### Computed values of density of states near the Fermi level and maximum shift of a host atom for ruthenium vacancies

The following table contains density of states near the Fermi level and maximum shift of a host atom for 9 ruthenium vacancies. The values were calculated with the unnamed plane-wave code at the PBEsol level.

\begin{tabular}{lrrrr}
\hline
crystal & crystal structure & defect & DOS within 0.4 eV of the Fermi level (states/eV per atom) & max. shift of a host atom (Å) \\
\hline
HfRu & Cmmm & Ru vacancy, −2\% biaxial strain in the (110) plane, cell of 31 atoms & 0.3 & 0.1 \\
Al2NiRu & Heusler & Ru vacancy, cell of 31 atoms & 0.3 & 0.1 \\
LiIn2Ru & Heusler & Ru vacancy, cell of 31 atoms & 0.4 & 0.1 \\
Ru2WN3 & P3m1 & Ru vacancy (site 1 of 4), cell of 47 atoms & 0.5 & 0.3 \\
ThRu3B2 & P6/mmm & Ru vacancy, cell of 35 atoms & 0.7 & 0.2 \\
RuWN & P4/nmm & Ru vacancy, cell of 23 atoms & 0.7 & 0.7 \\
SrRuO3 & Cmcm & Ru vacancy, cell of 29 atoms & 0.7 & 0.4 \\
AlRu & CsCl type & Ru vacancy, cell of 31 atoms & 0.7 & 0.0 \\
RhRu11 & Amm2 & Ru vacancy (site 7 of 8), cell of 35 atoms & 0.9 & 0.0 \\
\hline
\end{tabular}

The values in the table give no indication of a clear link between the density of states near the Fermi level and the maximum shift of a host atom.